Using VASP 6.6.1 with optB86b-vdW, minimum direct gap and effective hole mass were calculated for 7 crystals that contain lead. The table gives the results. Structures used here were first relaxed at the r2SCAN level. Mean atomic mass follows from the chemical formula alone and is given for comparison.

```
crystal,minimum direct gap (eV),mean atomic mass (u),hole mass (mₑ)
PbTe (P6_3/mmc),1.136,167.40,0.2
Ti2SnPb3O9 (Cm),2.632,65.34,0.7
HfTiPb2O6 (P4/mmm),1.659,73.68,0.5
WPbO4 (P2_13),4.459,75.84,4.4
HfTiPb2O6 (Amm2),2.762,73.68,0.5
CaHf2PbO6 (I-42m),3.430,70.03,1.4
NbPb2BiO6 (Amm2),1.917,81.23,0.7
```

Of all entries, WPbO4 has the largest effective hole mass (4.4 mₑ) and PbTe the smallest (0.2 mₑ). The minimum direct gap mostly follows the effective hole mass: the larger the one, the larger the other, with some exceptions. Compare NbPb2BiO6 with HfTiPb2O6 (Amm2). The effective hole mass of NbPb2BiO6 is 0.7 mₑ, that of HfTiPb2O6 (Amm2) 0.5 mₑ, and yet the minimum direct gap of NbPb2BiO6 (1.917 eV) is smaller than that of HfTiPb2O6 (Amm2) (2.762 eV).